Calculated data: electron affinity and band gap of 7 films with (010) faces. Method: HSE06@PBE. Program: GPAW. Relaxation of the structures was done earlier, with PBEsol.

| crystal | crystal structure | film | electron affinity (eV) | band gap (eV) |
|---|---|---|---|---|
| AlIn2As3(010) | Imm2 | 12.6 Å | 3.7 | 1.575 |
| RbBSe3(010) | P2_1/c | 18.4 Å | 1.8 | 2.564 |
| GaIn2AsP2(010) | Imm2 | 12.3 Å | 3.8 | 1.577 |
| Cd3Se2S(010) | Imm2 | 19.1 Å | 4.5 | 1.851 |
| ZnCd2Te3(010) | Imm2 | 6.7 Å | 3.2 | 2.283 |
| ZrHfO4(010) | Pmmn | 7.1 Å | 1.6 | 5.411 |
| Ga2AsP(010) | Cm | 5.9 Å | 4.3 | 1.571 |

There is a tendency here. Crystals with a larger electron affinity usually have a smaller band gap. An example that breaks the trend is Cd3Se2S(010), whose electron affinity of 4.5 eV is larger than the 3.7 eV of AlIn2As3(010), but whose band gap of 1.851 eV is larger than the 1.575 eV of AlIn2As3(010). The 3 crystals that contain arsenic have a mean band gap of 1.574 eV. The others have a mean band gap of 3.027 eV.